Table of minimum direct gap and mean nearest-neighbour distance for single layers

Below are 13 single layers with their minimum direct gap and mean nearest-neighbour distance, each calculated with PBE using the unnamed code.

| crystal | minimum direct gap (eV) | mean nearest-neighbour distance (Å) |
|---|---|---|
| BiSb3Te4Se2 | 0.99 | 3.00 |
| InSnBiSe4 | 0.99 | 2.87 |
| Bi2Te2O | 0.80 | 2.75 |
| Sn3Se5S | 0.81 | 2.70 |
| Hf4Se7S | 0.68 | 2.65 |
| Bi4SeS5 | 1.32 | 2.63 |
| In4TeSeS2 | 1.32 | 2.61 |
| GaInSe3 | 0.47 | 2.52 |
| Ga2SeS | 2.13 | 2.43 |
| Ga4TeSeS2 | 1.43 | 2.43 |
| As2S3 | 1.25 | 2.32 |
| WMoO6 | 2.30 | 1.78 |
| SiF4 | 7.12 | 1.68 |

As a rule, a larger minimum direct gap goes with a smaller mean nearest-neighbour distance in this table. Compare BiSb3Te4Se2 and GaInSe3: the minimum direct gap is 0.99 eV against 0.47 eV, the mean nearest-neighbour distance 3.00 Å against 2.52 Å, so BiSb3Te4Se2 combines a larger minimum direct gap with a mean nearest-neighbour distance that is larger.